### Films with (10-11) faces compared by band gap and surface energy

For 7 films with (10-11) faces, the band gap and surface energy were calculated with PBE, using ABINIT. The results are collected in the table that follows.

```
crystal       crystal structure    film  band gap (eV)  surface energy (J/m²)
In(10-11)                  R-3m   8.6 Å           0.00                   0.28
MgAl4(10-11)               R-3m  10.1 Å           0.00                   0.83
TiO2(10-11)              P3_121   7.8 Å           3.37                   0.33
Al4C3(10-11)               R-3m   5.8 Å           1.68                   1.47
AlAg(10-11)                R-3m   5.1 Å           0.00                   0.78
In2O3(10-11)               R-3c   6.9 Å           1.61                   0.80
Al2S3(10-11)               R-3c   7.5 Å           2.68                   0.13
```

Among these crystals, Al4C3(10-11) has the highest surface energy, at 1.47 J/m², and Al2S3(10-11) the lowest, at 0.13 J/m². The band gap does not appear to follow the surface energy in any recognisable way here.